# Calculated mean nearest-neighbour distance, minimum direct gap and effective electron mass for crystals of three elements

Calculated mean nearest-neighbour distance, minimum direct gap and effective electron mass for 9 crystals of three elements. Method LDA, program GPAW. Mean atomic mass is not a calculated result. It follows from the formula.

| crystal | structure | mean atomic mass (u) | mean nearest-neighbour distance (Å) | minimum direct gap (eV) | electron mass (mₑ) |
|---|---|---|---|---|---|
| K2Pb2Se5 | C2/c | 99 | 2.791 | 1.087 | 0.17 |
| Ca3AsN | Pm-3m | 42 | 2.521 | 0.571 | 0.22 |
| LuPO4 | I4_1/amd | 45 | 1.658 | 6.125 | 0.47 |
| Ta3Al3N8 | P-6 | 53 | 1.857 | 1.790 | 0.82 |
| SiGe3O8 | Immm | 31 | 1.823 | 2.432 | 0.30 |
| Al3GaSb4 | P-43m | 80 | 2.631 | 0.696 | 0.11 |
| Al2GaAs3 | I-4m2 | 58 | 2.438 | 1.254 | 0.10 |
| Al2CdTe4 | I-4 | 97 | 2.634 | 1.726 | 0.30 |
| Na2Ca3Te4 | P-43m | 75 | 3.008 | 2.855 | 0.30 |

Na2Ca3Te4 has the largest mean nearest-neighbour distance in the table, 3.008 Å. LuPO4 has the smallest, 1.658 Å. Crystals with a higher mean atomic mass mostly have a larger mean nearest-neighbour distance as well. Ta3Al3N8 vs Ca3AsN: the mean atomic mass of Ta3Al3N8 is higher (53 u vs 42 u), its mean nearest-neighbour distance smaller (1.857 Å vs 2.521 Å). Contrary to the trend.